## Minimum optical phonon frequency and volume per atom across a set of crystals that contain magnesium

The table lists 6 crystals that contain magnesium together with their minimum optical phonon frequency and volume per atom, as calculated with optB86b-vdW in VASP. We did not calculate the mean atomic mass. It is simply worked out from the formula.

```json
[
  {"crystal": "Mg2Sn", "structure": "antifluorite", "min. optical phonon at Γ (cm⁻¹)": 188.57, "volume per atom (Å³)": 26.0, "mean atomic mass (u)": 55.8},
  {"crystal": "LiMgAuPd", "structure": "F-43m", "min. optical phonon at Γ (cm⁻¹)": 128.89, "volume per atom (Å³)": 15.9, "mean atomic mass (u)": 83.7},
  {"crystal": "LiMgHgPd", "structure": "F-43m", "min. optical phonon at Γ (cm⁻¹)": 121.85, "volume per atom (Å³)": 16.9, "mean atomic mass (u)": 84.6},
  {"crystal": "Mg3Sb2", "structure": "P-3m1", "min. optical phonon at Γ (cm⁻¹)": 73.30, "volume per atom (Å³)": 26.2, "mean atomic mass (u)": 63.3},
  {"crystal": "Mg3Bi2", "structure": "P-3m1", "min. optical phonon at Γ (cm⁻¹)": 51.75, "volume per atom (Å³)": 28.1, "mean atomic mass (u)": 98.2},
  {"crystal": "MgScSe2I", "structure": "I-4m2", "min. optical phonon at Γ (cm⁻¹)": 35.32, "volume per atom (Å³)": 29.4, "mean atomic mass (u)": 70.8}
]
```

Mg2Sn comes out on top for minimum optical phonon frequency with 188.57 cm⁻¹, while MgScSe2I sits at the bottom with 35.32 cm⁻¹. As a rough rule here, the larger the volume per atom, the lower the minimum optical phonon frequency. The trend does not hold for Mg2Sn compared with LiMgAuPd. With 26.0 Å³ against 15.9 Å³, Mg2Sn has the larger volume per atom, but its minimum optical phonon frequency of 188.57 cm⁻¹ is higher than that of LiMgAuPd, which is 128.89 cm⁻¹. Mg2Sn and Mg3Sb2 have almost the same volume per atom (26.0 Å³ and 26.2 Å³), but their minimum optical phonon frequency differs clearly, 188.57 cm⁻¹ against 73.30 cm⁻¹. Keep in mind that these results say nothing about whether every crystal here can actually be made. Some exist only on paper.